### Volume per atom, density and formation energy of crystals that contain gallium

VASP calculations with PBEsol supplied the volume per atom, density and formation energy of the 8 crystals that contain gallium tabulated below. Being fixed by the formula, the mean atomic mass is listed for reference and was not calculated.

| crystal | volume per atom (Å³) | density (g/cm³) | mean atomic mass (u) | formation energy (eV/atom) |
|---|---|---|---|---|
| Ga5InN6 (Cm) | 11.997 | 6.3 | 45.6 | −0.49 |
| Al2GaIn2P5 (R3m) | 22.275 | 3.8 | 50.8 | −0.36 |
| Y3AlGaIn3N8 (C222) | 12.455 | 6.8 | 51.2 | −0.74 |
| Ga3In2Sb3N8 (Pm) | 14.831 | 6.4 | 57.3 | 0.08 |
| Al3GaSb3N (Cm) | 23.157 | 4.8 | 66.2 | −0.10 |
| GaIn5As6 (Cm) | 27.284 | 5.5 | 91.1 | −0.20 |
| GaIn3Sb3P (Cm) | 30.605 | 5.5 | 101.3 | −0.06 |
| GaIn3Te4 (I422) | 29.401 | 6.5 | 115.6 | −0.21 |

In most cases, a crystal whose mean atomic mass is higher also has a larger volume per atom. Against the trend, Y3AlGaIn3N8 combines a higher mean atomic mass than Al2GaIn2P5 (51.2 u versus 50.8 u) with a smaller volume per atom (12.455 Å³ versus 22.275 Å³). Of the crystals listed, GaIn3Sb3P has the largest volume per atom, 30.605 Å³, and Ga5InN6 the smallest, 11.997 Å³.